# Calculated net spin moment per atom, volume per atom and band gap on the k-point mesh of crystals that contain manganese

Using PBE+U as implemented in VASP 6.6.1, we obtain the net spin moment per atom, volume per atom and band gap on the k-point mesh of 12 crystals that contain manganese, shown in the table. Zero stands for any gap under 0.1 eV.

| crystal | structure | net moment per atom (μB) | volume per atom (Å³) | gap on the k-point mesh (eV) |
|---|---|---|---|---|
| BaMn2F8 | I422 | 0.000 | 17.2 | 3.46 |
| RbMnGaF6 | Imma | 0.000 | 16.6 | 3.10 |
| LiMnSn2F11 | C2/m | 0.333 | 14.2 | 2.10 |
| Mn4GeO7 | P6_3 | 0.000 | 12.1 | 1.28 |
| Mn2Si2Pb2O9 | C222_1 | 0.533 | 14.5 | 0.99 |
| Cs3MnCuO4 | Cmcm | 0.444 | 22.0 | 0.82 |
| Mn2Ge4Pb3O14 | P321 | 0.348 | 14.2 | 0.78 |
| KNaMn2F7 | Imma | 0.818 | 15.0 | 0.59 |
| KNaMn4O8 | Pmmn | 1.000 | 13.5 | 0.53 |
| NaScMn2O4 | P4/nmm | 0.000 | 13.3 | 0.31 |
| BaMn7O12 | Im-3 | 1.350 | 10.9 | 0.00 |
| V3Mn4HgO12 | R-3 | 1.048 | 10.9 | 0.00 |

The band gap on the k-point mesh mostly decreases as the net spin moment per atom increases: a larger net spin moment per atom usually comes with a smaller band gap on the k-point mesh. Compared with NaScMn2O4, Mn2Si2Pb2O9 has a larger net spin moment per atom (0.533 μB against 0.000 μB) but a larger band gap on the k-point mesh (0.99 eV against 0.31 eV), contrary to the trend.